A table of crystals that contain aluminium with their band gap and effective electron mass

Calculations with rSCAN in GPAW supply the band gap and effective electron mass of 7 crystals that contain aluminium, and these values make up the table below. It should be mentioned that the crystal structures had been relaxed with PBEsol before these values were calculated. It should be kept in mind that the mean atomic mass follows from the formula alone and is not a computed result.

```
crystal    structure  band gap (eV)  electron mass (mₑ)  mean atomic mass (u)
Al2GaP2N       I-4m2           0.80                 0.2                  33.3
AlGaIn2S6      P-6m2           0.81                 0.2                  51.9
AlInAs2        P-4m2           1.18                 0.1                  72.9
InAlN2           R3m           1.24                 0.2                  42.5
Al2AsP          P3m1           1.58                 0.3                  40.0
AlGa2AsP2       P3m1           1.81                 0.4                  50.5
YAl4BN6         P3m1           2.28                 0.4                  24.3
```

- Of the crystals in the table, YAl4BN6 has the largest band gap, at 2.28 eV, and Al2GaP2N the smallest, at 0.80 eV.
- A larger band gap is generally accompanied by a larger effective electron mass in this table.
- The tendency does not hold in every case. Compare AlInAs2 and Al2GaP2N: the former has the larger band gap (1.18 eV against 0.80 eV), but its effective electron mass is smaller (0.1 mₑ against 0.2 mₑ).
- The 3 crystals that contain indium have a mean band gap of 1.08 eV, the others one of 1.62 eV.